# Results for tantalum-doped crystals, maximum gap near the Fermi level and change in volume per atom

For 12 tantalum-doped crystals, maximum gap near the Fermi level and change in volume per atom were computed with r2SCAN, using VASP, and are collected below.

```
crystal	crystal structure	defect	max. gap near the Fermi level (eV)	change in volume (%)
Hf2SiGeO8	I-4	Ta-doped, cell of 24 atoms	3.374	-0.6
HfSnO4	Pmn2_1	Ta-doped, cell of 24 atoms	2.777	0.8
ZrHfTi2O8	P2	Ta-doped, cell of 24 atoms	3.182	1.6
ZnO	wurtzite	Ta-doped, cell of 36 atoms	1.140	4.7
SrTiO3	cubic perovskite	Ta-doped, cell of 40 atoms	2.435	1.4
SnSiO4	P2_1	Ta-doped, cell of 24 atoms	1.880	9.8
ZrGeO4	Pmn2_1	Ta-doped, cell of 24 atoms	2.364	-0.4
Mn3WO6	R-3	Ta-doped, cell of 40 atoms	1.083	-0.9
BiFeO3	R3c	Ta-doped, cell of 40 atoms	1.474	-0.3
ZrHf3O8	Amm2	Ta-doped, cell of 24 atoms	3.889	-0.3
Na2WO4	spinel	Ta-doped, cell of 28 atoms	5.151	1.2
SnS2	I4_1/amd	Ta-doped, cell of 24 atoms	0.801	-0.3
```

For this set, maximum gap near the Fermi level shows no obvious dependence on change in volume per atom. Ta-doped Na2WO4 has the largest maximum gap near the Fermi level of the set, 5.151 eV, while the smallest maximum gap near the Fermi level is that of Ta-doped SnS2, 0.801 eV. Among the 4 crystals that contain hafnium, the mean maximum gap near the Fermi level comes to 3.305 eV, while the others have a mean of 2.041 eV.